**Calculated degree of spin polarisation near the Fermi level and density of states near the Fermi level of crystals that contain nitrogen**

I calculated the degree of spin polarisation near the Fermi level and density of states near the Fermi level of 9 crystals that contain nitrogen with r2SCAN in VASP and list the results in the table below. The structures used here had been relaxed beforehand with PBEsol, a different method. I list the mean atomic mass for reference. It follows from the chemical formula rather than from the calculations.

```
crystal          degree of spin polarisation (%)  DOS within 0.2 eV of the Fermi level (states/eV per atom)  mean atomic mass (u)
Mg4ReN4 (P-43m)                               53                                                        0.2                    38
RbVCuN2 (P-4m2)                               98                                                        0.3                    46
Nb4VN5 (I4/m)                                 27                                                        0.4                    49
HfTiCrN3 (I4mm)                                2                                                        0.4                    53
Cr2WMoN4 (Pmm2)                               68                                                        0.4                    55
CsVCuN2 (P-4m2)                               78                                                        0.3                    55
CrWCN (I-4m2)                                 15                                                        0.5                    65
Hf3VN4 (P4/mmm)                               29                                                        0.3                    80
GdN (rock salt)                              100                                                        0.0                    86
```

In terms of degree of spin polarisation near the Fermi level, GdN (100 %) and HfTiCrN3 (2 %) mark the two ends of the set. Crystals with a higher degree of spin polarisation near the Fermi level tend to have a lower density of states near the Fermi level. An exception: RbVCuN2 has a higher degree of spin polarisation near the Fermi level than Mg4ReN4 (98 % against 53 %), yet its density of states near the Fermi level of 0.3 states/eV per atom is higher than the 0.2 states/eV per atom of Mg4ReN4. The tendency fails as well for Cr2WMoN4 against Hf3VN4: the degree of spin polarisation near the Fermi level is higher for Cr2WMoN4 (68 % vs. 29 %), but the density of states near the Fermi level of Cr2WMoN4 is higher (0.4 states/eV per atom vs. 0.3 states/eV per atom).